Calcium-doped crystals compared by gap between filled and empty levels, substitution energy and change in volume per atom

Listed here are 9 calcium-doped crystals together with their gap between filled and empty levels, substitution energy and change in volume per atom, each obtained from an HSE06 calculation in the unnamed code.

```
crystal,crystal structure,defect,gap between filled and empty levels (eV),substitution energy (eV),change in volume (%)
LiO,P6_3/mmc,"Ca-doped, cell of 72 atoms",0.000,1.497,3.587
BaO,NiAs type,"Ca-doped, cell of 36 atoms",3.841,-0.083,-1.716
SrLu2O4,Cmcm,"Ca-doped, cell of 28 atoms",4.747,-0.151,-1.232
LiNbO3,R3c,"Ca-doped, cell of 40 atoms",0.000,-0.273,3.169
SrSiO3,cubic perovskite,"Ca-doped, cell of 40 atoms",4.974,-0.392,-0.811
Cu2ZnSnS4,I-42m,"Ca-doped, cell of 32 atoms",0.000,-0.417,1.493
MgSe,wurtzite,"Ca-doped, cell of 36 atoms",3.598,-0.867,1.683
CdS,wurtzite,"Ca-doped, cell of 36 atoms",2.304,-2.444,1.124
SnS,Pnma,"Ca-doped, cell of 32 atoms",1.379,-3.126,-0.806
```

The substitution energy ranges from −3.126 eV for Ca-doped SnS to 1.497 eV for Ca-doped LiO. Within this table there is no discernible connection between the gap between filled and empty levels and the substitution energy. The 3 crystals that contain sulfur have a mean substitution energy of −1.996 eV, while the remaining ones average −0.045 eV.

All defects are treated as neutral, with energies given for atoms exchanged with the pure elements.